## Crystals that contain copper: density, formation energy and mean nearest-neighbour distance

Listed here are 11 crystals that contain copper together with their density, formation energy and mean nearest-neighbour distance, each obtained from a PBE calculation in VASP.

```
crystal        structure  density (g/cm³)  formation energy (eV/atom)  mean nearest-neighbour distance (Å)
Cu2PF              P-4m2             4.99                      -0.463                                 2.21
VAlCoCu             P4mm             6.71                      -0.214                                 2.50
CeCu2Ge2          I4/mmm             7.73                      -0.498                                 2.61
Cu9Ag3Sn4             Pm             8.95                       0.036                                 2.69
CuIr2             I4/mmm            17.85                       0.113                                 2.67
TlCu2S2           I4/mmm             6.64                      -0.259                                 2.56
Cu2AgAu2PdSn2         Pm            11.52                      -0.116                                 2.76
CuAgPdSn           F-43m             9.80                      -0.129                                 2.79
ZnCuTe2           Pmc2_1             5.80                      -0.209                                 2.59
In3Cu7                C2             8.65                       0.066                                 2.66
In8CoCuPd2          P422             8.49                      -0.175                                 2.78
```

Of all entries, CeCu2Ge2 has the lowest formation energy at -0.498 eV/atom, and CuIr2 the highest at 0.113 eV/atom. As a rule, though with some exceptions, the crystals with the higher formation energies also have the higher densities. Not every pair follows the pattern. For ZnCuTe2 and CeCu2Ge2, the formation energies are -0.209 eV/atom and -0.498 eV/atom, so ZnCuTe2 has the higher formation energy, yet the densities are 5.80 g/cm³ and 7.73 g/cm³, and the density of ZnCuTe2 is the lower one.